**Results for crystals of space group Cm: minimum direct gap and effective hole mass**

Here we collect minimum direct gap and effective hole mass of 10 crystals of space group Cm, each value calculated with r2SCAN+rVV10 using the unnamed plane-wave code. Before these calculations, another method, PBEsol, relaxes the crystal structures.

```
crystal     minimum direct gap (eV)  hole mass (mₑ)
TaNbAl2O8                     4.374            2.83
TaVAl2O8                      2.546            3.20
Sc3Ga2InN6                    1.864            0.70
Mg2ZnHgS4                     1.803            0.79
CdPbS2                        1.633            1.02
CdPbSe2                       1.520            0.73
CdPbTe2                       1.415            0.56
Sc2Pb2Te5                     1.193            0.27
ZnHgPb2S4                     1.168            1.02
Si3Ge6Sn                      0.703            0.11
```

The minimum direct gap is largest for TaNbAl2O8 (4.374 eV) and smallest for Si3Ge6Sn (0.703 eV). We see a general tendency for a larger effective hole mass to go with a larger minimum direct gap. Not every pair follows the pattern. For ZnHgPb2S4 and Sc3Ga2InN6, the effective hole masses are 1.02 mₑ and 0.70 mₑ, so ZnHgPb2S4 has the larger effective hole mass, yet the minimum direct gaps are 1.168 eV and 1.864 eV, and the minimum direct gap of ZnHgPb2S4 is the smaller one. We follow one element down its group while the rest stays fixed: CdPbS2 1.633 eV, CdPbSe2 1.520 eV, CdPbTe2 1.415 eV. The minimum direct gap drops at every step.